For 12 crystals that contain hydrogen, VASP calculations at the PBE+D4 level give the minimum direct gaps shown below. All crystal structures had first been relaxed with PBEsol. The mean atomic mass is not a calculated result. It follows from the formula.

```
crystal	structure	mean atomic mass (u)	minimum direct gap (eV)
Li2HIO	Pnma	31.56	4.513
Li6HS2Cl	C2	14.22	3.941
NaLi2H3	P-3m1	6.65	3.861
Na2HIO	Pnma	37.98	3.443
BaHCl	P4/nmm	57.93	3.234
Na6HS2Cl	C2	23.85	2.752
Cs2LiGaH4F2	C2/m	38.45	2.610
K6HS2Cl	C2	33.52	2.268
Ag2HIO	Pnma	71.93	1.486
Ag6HS2Cl	C2	74.78	1.429
Cu6HS2Cl	C2	48.19	0.866
Cu2HIO	Pnma	54.20	0.649
```

Minimum direct gap ranges from 0.649 eV for Cu2HIO to 4.513 eV for Li2HIO. By and large, the crystals with the higher mean atomic mass are those with the smaller minimum direct gap. BaHCl and K6HS2Cl break the pattern. The mean atomic mass of BaHCl is higher (57.93 u against 33.52 u), but its minimum direct gap is larger (3.234 eV against 2.268 eV). Li2HIO and NaLi2H3 are another exception. Li2HIO has the higher mean atomic mass (31.56 u against 6.65 u), yet its minimum direct gap is larger than that of NaLi2H3 (4.513 eV against 3.861 eV). The 4 entries that contain lithium average 3.731 eV in minimum direct gap, against 2.016 eV for all other entries. In the series Li6HS2Cl 3.941 eV, Na6HS2Cl 2.752 eV, K6HS2Cl 2.268 eV, one element moves down its group and the minimum direct gap falls at each step.

Such calculations say nothing about whether every one of these crystals can be made, and some have been described only on paper.